**Overview of Drude plasma energy and product of resistivity and mean free path in elemental crystals**

The following 6 elemental crystals were calculated with WC in Elk 10.4.9. The table gives their Drude plasma energy and product of resistivity and mean free path. The calculations use geometries relaxed earlier with PBE.

| crystal | structure | Drude plasma energy (eV) | resistivity × mean free path (×10⁻¹⁶ Ω m²) |
|---|---|---|---|
| Rh | fcc | 9.854 | 3.29 |
| Nb | bcc | 9.123 | 3.95 |
| Cu | fcc | 8.874 | 6.75 |
| Ta | bcc | 8.794 | 4.24 |
| Pd | fcc | 7.069 | 4.29 |
| Na | bcc | 5.946 | 14.25 |

The product of resistivity and mean free path ranges from 3.29 ×10⁻¹⁶ Ω m² for Rh to 14.25 ×10⁻¹⁶ Ω m² for Na. The product of resistivity and mean free path mostly decreases as the Drude plasma energy increases, with some exceptions. One exception is Cu compared with Ta. Its Drude plasma energy of 8.874 eV exceeds the 8.794 eV of Ta, while its product of resistivity and mean free path of 6.75 ×10⁻¹⁶ Ω m² is larger than the 4.24 ×10⁻¹⁶ Ω m² of Ta.